The table below lists the substitution energy, distance to the site's neighbours and change in volume per atom of 10 tin-doped crystals, as calculated with PET-OMat-S in UPET.

| crystal | crystal structure | defect | substitution energy (eV) | mean distance to neighbours (Å) | change in volume (%) |
|---|---|---|---|---|---|
| Si3N4 | P6_3/m | Sn-doped, cell of 28 atoms | 4.257 | 1.987 | 4.280 |
| TaMoN2 | P-6 | Sn-doped, cell of 36 atoms | 3.498 | 2.300 | 1.889 |
| Na4HgP2 | R-3m | Sn-doped, cell of 28 atoms | 1.299 | 2.681 | 3.530 |
| Al2Ga5As6P | R3m | Sn-doped, cell of 42 atoms | 1.242 | 2.644 | 1.472 |
| Al2SbAs | C222 | Sn-doped, cell of 24 atoms | 0.928 | 2.766 | 1.988 |
| Al3Sb2P | Imm2 | Sn-doped, cell of 30 atoms | 0.925 | 2.769 | 1.670 |
| Ga2InBAs4 | Pm | Sn-doped, cell of 32 atoms | 0.686 | 2.705 | 1.844 |
| In3SbAs2 | P3m1 | Sn-doped, cell of 24 atoms | 0.646 | 2.817 | -0.131 |
| FeGe2 | I4/mcm | Sn-doped, cell of 24 atoms | 0.388 | 2.974 | 2.054 |
| PtSb2 | Pa-3 | Sn-doped, cell of 24 atoms | 0.158 | 2.756 | -0.016 |

- At the extremes of the table are Sn-doped FeGe2, whose distance to the site's neighbours of 2.974 Å is the largest distance to the site's neighbours listed, and Sn-doped Si3N4, whose distance to the site's neighbours of 1.987 Å is the smallest distance to the site's neighbours.
- The table shows a broad inverse tendency: where the distance to the site's neighbours is larger, the substitution energy is usually lower.
- Sn-doped Al2SbAs departs from this tendency. Its distance to the site's neighbours is larger than that of Sn-doped Ga2InBAs4 (2.766 Å against 2.705 Å), yet its substitution energy is higher (0.928 eV against 0.686 eV).

The energies quoted refer to neutral defects and to exchange of atoms with the pure elements.